The following table gives calculated values for the density of states near the Fermi level and net spin moment per atom of 8 crystals that contain cobalt. All values come from MS2 calculations performed in VASP. The atomic positions and cell shapes had been optimized beforehand with PBEsol.

```
crystal,DOS within 0.2 eV of the Fermi level (states/eV per atom),net moment per atom (μB)
CoCu5 (C2/m),0.35,0.3
MnGa2Co (P4/mmm),0.38,0.7
CoCu3 (R-3m),0.42,0.4
Co3Pb2 (R-3m),0.43,0.9
CoHgSeO (P3m1),0.52,0.6
Fe5Co3Pt2 (P4/mmm),0.55,2.1
Fe3CoPd2 (P3m1),0.89,1.8
LaCo5 (P6/mmm),1.19,1.3
```

A larger net spin moment per atom is usually accompanied by a higher density of states near the Fermi level in this table. An exception is Fe5Co3Pt2 compared with LaCo5. Its net spin moment per atom is larger: 2.1 μB versus 1.3 μB. Its density of states near the Fermi level is lower: 0.55 states/eV per atom versus 1.19 states/eV per atom. At the upper end of the range of net spin moments per atom stands Fe5Co3Pt2 with 2.1 μB, and at the lower end CoCu5 with 0.3 μB.